## Survey of mean nearest-neighbour distance, net spin moment per atom and density across crystals of space group Cm

Below are 6 crystals of space group Cm. For each, the mean nearest-neighbour distance, net spin moment per atom and density were calculated with PBEsol, using the unnamed plane-wave code.

\begin{tabular}{lrrr}
\hline
crystal & mean nearest-neighbour distance (Å) & net moment per atom (μB) & density (g/cm³) \\
\hline
Mn2NCl & 1.99 & 0.0 & 4.953 \\
Sr5Cr5Si6 & 2.45 & 0.2 & 3.786 \\
FeCo2NiB2 & 2.10 & 0.6 & 8.282 \\
GdAl2GaO6 & 1.86 & 0.7 & 5.552 \\
Co2CuAg & 2.46 & 0.8 & 9.742 \\
Co2NiCu & 2.43 & 0.9 & 9.392 \\
\hline
\end{tabular}

The density and the net spin moment per atom tend to rise together. Where the density is higher, the net spin moment per atom is mostly larger too. Compare Mn2NCl and Sr5Cr5Si6. The density of Mn2NCl is higher, at 4.953 g/cm³ against 3.786 g/cm³. Yet its net spin moment per atom is smaller: 0.0 μB against 0.2 μB.